**Defect formation energy and gap between filled and empty levels across point defects in crystals that contain tellurium, calculated values**

The defect formation energy and gap between filled and empty levels of 9 point defects in crystals that contain tellurium are tabulated below. I obtained them from calculations with PBE, carried out in Quantum ESPRESSO.

| crystal | crystal structure | defect | defect formation energy (eV) | gap between filled and empty levels (eV) |
|---|---|---|---|---|
| KLiTe | P4/nmm | O interstitial, −1% biaxial strain in the (001) plane, cell of 25 atoms | -1.0 | 1.850 |
| Sc4Te3Se3 | – | Te-on-Se antisite (6-fold site), sheet, cell of 20 atoms | 0.8 | 0.626 |
| BiSbTe3 | – | Bi-on-Te antisite (next to 1 Bi and 2 Sb), sheet, cell of 20 atoms | 1.0 | 0.000 |
| BiSbTe2Se | – | Te vacancy (next to 3 Sb), sheet, cell of 34 atoms | 1.4 | 0.430 |
| CaTe | rock salt | Ca vacancy, cell of 31 atoms | 1.9 | 0.000 |
| ZnCdHgTe3 | Imm2 | Cd vacancy, cell of 29 atoms | 2.2 | 0.000 |
| BaAl4PbTe8 | P422 | Te vacancy, cell of 27 atoms | 2.3 | 1.255 |
| Zn3HgTe4 | P3m1 | Te-on-Zn antisite (site 1 of 3), cell of 32 atoms | 2.5 | 0.192 |
| MgCd5Te3S3 | Pm | S vacancy (next to 2 Cd and 2 Mg), cell of 23 atoms | 3.0 | 0.971 |

I see no clear relation between defect formation energy and gap between filled and empty levels in this table. All defects here are neutral. Their energies refer to atoms exchanged with the pure elements.